Here we give calculated volume per atom, formation energy and density for 13 crystals of space group P3m1. All values come from PBEsol runs in Quantum ESPRESSO.

| crystal | volume per atom (Å³) | formation energy (eV/atom) | density (g/cm³) |
|---|---|---|---|
| Mn2Fe3Co | 10.0 | 0.0064 | 9.3 |
| Nb2VCN2 | 10.1 | −0.9730 | 7.6 |
| TaWMo2C4 | 10.5 | −0.2478 | 12.0 |
| Co2NiIr | 11.6 | 0.0733 | 13.2 |
| Al3CoNiCu | 11.9 | −0.4796 | 6.1 |
| In2BN3 | 12.2 | 0.1125 | 6.4 |
| YGa4InN6 | 13.0 | −0.5625 | 6.0 |
| TiAl2Mo3C2 | 13.1 | −0.4031 | 6.6 |
| TiNbAlC | 13.9 | −0.6924 | 5.4 |
| NiCuSe2 | 17.9 | −0.1572 | 6.5 |
| Ti3SiO8 | 22.3 | −2.9881 | 1.9 |
| ZnPbSeS | 26.8 | −0.4681 | 5.9 |
| SrAl2InSb | 27.5 | −0.2071 | 4.6 |

Crystals with a larger volume per atom tend to have a lower density. Compare TiAl2Mo3C2 and Al3CoNiCu: TiAl2Mo3C2 has the larger volume per atom, 13.1 Å³ against 11.9 Å³, yet its density of 6.6 g/cm³ is higher than the 6.1 g/cm³ found for Al3CoNiCu. For TiAl2Mo3C2 the larger volume per atom is outweighed by heavier atoms, 51.71 u on average against 43.69 u for Al3CoNiCu, so TiAl2Mo3C2 ends up the denser of the two. NiCuSe2 is another exception: its volume per atom of 17.9 Å³ is larger than the 13.0 Å³ of YGa4InN6, yet its density of 6.5 g/cm³ is higher than the 6.0 g/cm³ of YGa4InN6. NiCuSe2 is the denser of the two even though it has the larger volume per atom. The reason is that its atoms are heavier on average, 70.05 u against 47.22 u for YGa4InN6.